The table below gives the density of states near the Fermi level and distance to the site's neighbours of 12 oxygen-doped crystals, as calculated with PBEsol in VASP 6.6.1.

| crystal | crystal structure | defect | DOS within 0.4 eV of the Fermi level (states/eV per atom) | mean distance to neighbours (Å) |
|---|---|---|---|---|
| In3As2N | P3m1 | O-doped, cell of 24 atoms | 0.13 | 2.5302 |
| HfC | I4/mmm | O-doped, +1% biaxial strain in the (001) plane, cell of 32 atoms | 0.17 | 2.3631 |
| Zr3CN2 | I4/mmm | O-doped, cell of 30 atoms | 0.26 | 2.3715 |
| HfTa4NbC6 | P2/m | O-doped, cell of 24 atoms | 0.29 | 2.3371 |
| WB2 | P6_3/mmc | O-doped, cell of 48 atoms | 0.31 | 1.7771 |
| ZrHf3N4 | P4/mmm | O-doped, cell of 32 atoms | 0.33 | 2.3105 |
| Ta2C | CdI2 type | O-doped, cell of 27 atoms | 0.33 | 2.2213 |
| NbMo3CN3 | P3m1 | O-doped, cell of 32 atoms | 0.38 | 2.2486 |
| ZrTi4N5 | I4/m | O-doped, cell of 30 atoms | 0.43 | 2.2361 |
| TiH2 | fluorite | O-doped, cell of 24 atoms | 0.44 | 1.9286 |
| TiMoN | P3m1 | O-doped, cell of 27 atoms | 0.46 | 2.1103 |
| W4MoN5 | P-6m2 | O-doped, cell of 40 atoms | 0.52 | 2.2923 |

Where the distance to the site's neighbours is larger, the density of states near the Fermi level is mostly lower. An exception is seen with O-doped W4MoN5 and O-doped WB2: O-doped W4MoN5 has the larger distance to the site's neighbours (2.2923 Å against 1.7771 Å), yet its density of states near the Fermi level (0.52 states/eV per atom) is higher than that of O-doped WB2 (0.31 states/eV per atom). The mean distance to the site's neighbours is 2.0917 Å among the 3 crystals that contain titanium and 2.2724 Å among the others. The distance to the site's neighbours is almost equal for O-doped ZrHf3N4 (2.3105 Å) and O-doped W4MoN5 (2.2923 Å), whereas the density of states near the Fermi level differs clearly, at 0.33 states/eV per atom against 0.52 states/eV per atom. The largest distance to the site's neighbours in the table is found for O-doped In3As2N (2.5302 Å), and the smallest for O-doped WB2 (1.7771 Å).